The table lists the densities of states near the Fermi level of 11 crystals of space group C2/m, calculated with PBEsol in SIESTA. All structures had first been relaxed with PBE. The mean atomic mass came from the formula, not from the calculations.

```
crystal     mean atomic mass (u)  DOS within 0.2 eV of the Fermi level (states/eV per atom)
Mg4ZnPd                    44.84                                                      0.272
Cr3Se4                     67.41                                                      0.305
CoNiPd2O4                  49.31                                                      0.507
In2Ni3Bi2                 117.67                                                      0.530
CoGe                       65.78                                                      0.591
BaZrFe4P4                  57.58                                                      0.625
Fe4Ni3Pt                   74.32                                                      0.641
AlCo                       42.96                                                      0.775
TiNi2Pt2Mo                108.56                                                      0.791
Fe3CoNi2                   57.31                                                      0.896
SrCa5                      48.00                                                      1.171
```

We saw no clear link between the mean atomic mass and the density of states near the Fermi level of these crystals. At the top of the range in density of states near the Fermi level stood SrCa5 with 1.171 states/eV per atom, and at the bottom Mg4ZnPd with 0.272 states/eV per atom.